Given below are mean nearest-neighbour distance and band gap of 10 single layers, as calculated with PBE+D3(BJ) using VASP.

```
crystal,mean nearest-neighbour distance (Å),band gap (eV)
ScInTe2S,2.757,0.3
TiMo3Te8,2.731,0.0
ScGaO3,1.905,1.3
LuTlAsCl,2.815,1.8
WMo3Te7Se,2.710,0.0
SrIBr,3.142,4.4
GaSbTe3,2.888,0.0
Cd2AsBr,2.649,0.0
ReTeS,2.509,0.0
ScAlO3,1.849,2.2
```

The mean nearest-neighbour distance and the band gap appear unrelated here. The mean band gap is 0.1 eV for the 5 crystals that contain tellurium and 1.9 eV for all others.